**Results for point defects in crystals that contain germanium: maximum atomic spin moment and maximum gap near the Fermi level**

Here are the maximum atomic spin moment and maximum gap near the Fermi level of 10 point defects in crystals that contain germanium. None of these values is taken from experiment: each comes from my own r2SCAN+D3(BJ) calculation in the unnamed code.

```
crystal,crystal structure,defect,max. spin moment of an atom (μB),max. gap near the Fermi level (eV)
Mg2SiGeN4,P2_1,"Bi-doped, cell of 32 atoms",0.116,1.2
GeSe2,I-42d,"Bi-doped, cell of 48 atoms",0.137,1.0
GeS2,P4_2/nmc,"Bi-doped, cell of 24 atoms",0.191,0.9
MgGeN2,Pna2_1,"Ga-doped, cell of 32 atoms",0.193,3.2
CaGe2O5,Pbam,"In-doped, cell of 32 atoms",0.240,3.2
ZnGeN2,Pna2_1,"Si-doped, cell of 32 atoms",0.245,0.7
GeO2,P3_121,"Bi-doped, cell of 27 atoms",0.263,2.2
Ge3N4,I-43d,6.25% C,0.460,1.6
Si2GeN4,Imma,"Si vacancy (4-fold site), cell of 55 atoms",0.504,1.8
SiGe3Sn2N8,R3m,"Sn vacancy (4-fold site), cell of 27 atoms",0.688,0.5
```

Although Bi-doped GeS2 and Ga-doped MgGeN2 have nearly equal maximum atomic spin moments, 0.191 μB and 0.193 μB, their maximum gaps near the Fermi level of 0.9 eV and 3.2 eV are clearly different. Knowing the maximum atomic spin moment of a crystal in this table tells me little about its maximum gap near the Fermi level.